## Table of maximum gap near the Fermi level and distance to the site's neighbours for carbon-doped crystals

For this part of the report, 16 carbon-doped crystals were calculated with PBE in VASP 6.6.1, and their maximum gap near the Fermi level and distance to the site's neighbours are given in the table.

\begin{tabular}{lrrrr}
\hline
crystal & crystal structure & defect & max. gap near the Fermi level (eV) & mean distance to neighbours (Å) \\
\hline
Si5GeN8 & I-4 & C-doped, cell of 28 atoms & 2.1 & 1.84 \\
Al5InN6 & Cm & C-doped, cell of 36 atoms & 2.1 & 2.02 \\
YAl3N4 & P3m1 & C-doped, cell of 32 atoms & 1.5 & 2.00 \\
InAlN2 & R-3m & C-doped, cell of 28 atoms & 1.5 & 2.22 \\
AlAs & zinc blende & C-doped, cell of 32 atoms & 1.3 & 2.01 \\
Al2GaN3 & P-3m1 & C-doped, cell of 48 atoms & 1.3 & 2.11 \\
SrMg2N2 & P-3m1 & C-doped, cell of 30 atoms & 1.3 & 2.29 \\
Ca3BN3 & P4/mmm & C-doped, cell of 28 atoms & 1.2 & 1.43 \\
AlGa4InN6 & P3m1 & C-doped, cell of 48 atoms & 0.9 & 1.98 \\
Sc3In2N5 & C2/m & C-doped, cell of 30 atoms & 0.9 & 2.32 \\
AlInAsP & P3m1 & C-doped, cell of 36 atoms & 0.7 & 2.16 \\
Al3P2N & P3m1 & C-doped, cell of 24 atoms & 0.4 & 1.95 \\
ScAlInN3 & P-3m1 & C-doped, cell of 48 atoms & 0.4 & 2.31 \\
GeSn2N4 & Pm & C-doped, cell of 28 atoms & 0.3 & 2.07 \\
B2PN & Cm & C-doped, cell of 24 atoms & 0.2 & 1.66 \\
YSc2Al2N5 & R3m & C-doped, cell of 40 atoms & 0.2 & 2.20 \\
\hline
\end{tabular}

Of all the crystals in the table, C-doped Sc3In2N5 had the largest distance to the site's neighbours (2.32 Å), and C-doped Ca3BN3 had the smallest distance to the site's neighbours (1.43 Å). Sorting the crystals by distance to the site's neighbours did not bring them into any recognisable order of maximum gap near the Fermi level.